**A data brief on point defects in crystals that contain platinum: outward shift of the neighbours and density of states near the Fermi level**

The outward shift of the neighbours and density of states near the Fermi level shown for the following 11 point defects in crystals that contain platinum were obtained by calculation, with PBEsol as the method and the unnamed code as the code.

| crystal | crystal structure | defect | mean outward shift of neighbours (Å) | DOS within 0.4 eV of the Fermi level (states/eV per atom) |
|---|---|---|---|---|
| PdPt | P4/mmm | Pd vacancy, cell of 31 atoms | -0.057 | 1.47 |
| Pt7Ir | Cmmm | Pt vacancy (site 2 of 3), cell of 31 atoms | -0.053 | 1.44 |
| FeNi6Pt | P4/mmm | Fe-on-Ni antisite (next to 8 Ni and 4 Pt), cell of 32 atoms | 0.001 | 1.14 |
| TiPtSi2 | Pm | Pt vacancy (next to 4 Pt and 6 Si), cell of 31 atoms | -0.073 | 0.64 |
| MnGaPt | P6_3/mmc | Mn-on-Ga antisite, cell of 36 atoms | 0.008 | 0.60 |
| SrGa2NiPt | P4/nmm | Ni-on-Ga antisite (4-fold site), cell of 30 atoms | 0.005 | 0.55 |
| ThPt2Si2 | Immm | Pt vacancy, −1.2% biaxial strain in the (100) plane, cell of 24 atoms | -0.075 | 0.48 |
| HfPtSi2 | Pmn2_1 | Hf-on-Pt antisite, cell of 32 atoms | 0.076 | 0.35 |
| Zn3Al2Pt3 | Pm | Pt vacancy (site 2 of 3), cell of 31 atoms | -0.016 | 0.28 |
| Pt8Si5Ge3 | Cm | Ge-on-Si antisite (next to 1 Ge, 6 Pt and 1 Si), cell of 32 atoms | 0.046 | 0.25 |
| PtSi | Pnma | Pt vacancy, cell of 31 atoms | -0.104 | 0.25 |

There is no clear connection between the outward shift of the neighbours and the density of states near the Fermi level of these crystals. Of all entries, the Pt vacancy in PtSi shows the smallest outward shift of the neighbours, -0.104 Å, while the Hf-on-Pt antisite in HfPtSi2 shows the largest, 0.076 Å.